Comparing Poisson's ratio and lattice parameter b across crystals of space group P2/m that contain ruthenium

I calculated the Poisson's ratio and lattice parameter b of 15 crystals of space group P2/m that contain ruthenium with PET-OMat-S. The program used was UPET. The results are collected in the table.

| crystal | Poisson's ratio | b (Å) |
|---|---|---|
| NiIrRu2Si8 | 0.3752 | 3.980 |
| CoIr2RuSi8 | 0.3720 | 3.958 |
| CoNiIrRuSi8 | 0.3904 | 3.881 |
| NiPdIrRuSi8 | 0.4004 | 3.869 |
| Co2NiRuSi8 | 0.3633 | 3.838 |
| CoNi2RuSi8 | 0.3848 | 3.835 |
| CoPdRu2Si8 | 0.3848 | 3.799 |
| TiNi2RuSi8 | 0.3258 | 3.791 |
| FeRuSb4 | 0.2364 | 3.259 |
| Zr6HfRuN8 | 0.2735 | 3.245 |
| NbRuN2 | 0.3428 | 3.192 |
| TaNbRu2 | 0.3440 | 3.100 |
| TaNb4Ru5 | 0.3445 | 3.077 |
| Ta3Nb2Ru5 | 0.3363 | 3.075 |
| Co4NiCu2Ru | 0.3103 | 2.531 |

When the lattice parameter b is larger, the Poisson's ratio is usually higher too. The trend does not hold for TiNi2RuSi8 and TaNb4Ru5. TiNi2RuSi8 has a lattice parameter b of 3.791 Å, while TaNb4Ru5 has 3.077 Å. However, TiNi2RuSi8 has a Poisson's ratio of 0.3258, which is lower than the 0.3445 of TaNb4Ru5.